For 6 crystals that contain oxygen, elastic constant C11, elastic constant C33 and bulk modulus were computed with SevenNet-0, using SevenNet 0.13.0, and are collected below.

| crystal | structure | C11 (GPa) | C33 (GPa) | bulk modulus (GPa) |
|---|---|---|---|---|
| CsRbCl2O6 | R3m | 26.83 | 11.57 | 12.87 |
| CsKHfH6O6 | R3 | 40.34 | 41.85 | 29.22 |
| Na4PtO4 | I4/m | 27.90 | 82.42 | 24.10 |
| Si6GeCO16 | P-4 | 60.98 | 86.97 | 31.85 |
| Sc2SeO2 | I4/mmm | 193.79 | 163.04 | 93.59 |
| SrHf2PbO6 | P4/mmm | 323.81 | 322.76 | 167.25 |

Without a single exception, ranking by bulk modulus gives the same order as ranking by elastic constant C11. SrHf2PbO6 has the highest bulk modulus of the set, 167.25 GPa, while the lowest bulk modulus is that of CsRbCl2O6, 12.87 GPa.

Some of these crystals exist only on paper, and the calculations here do not show which of them can be made.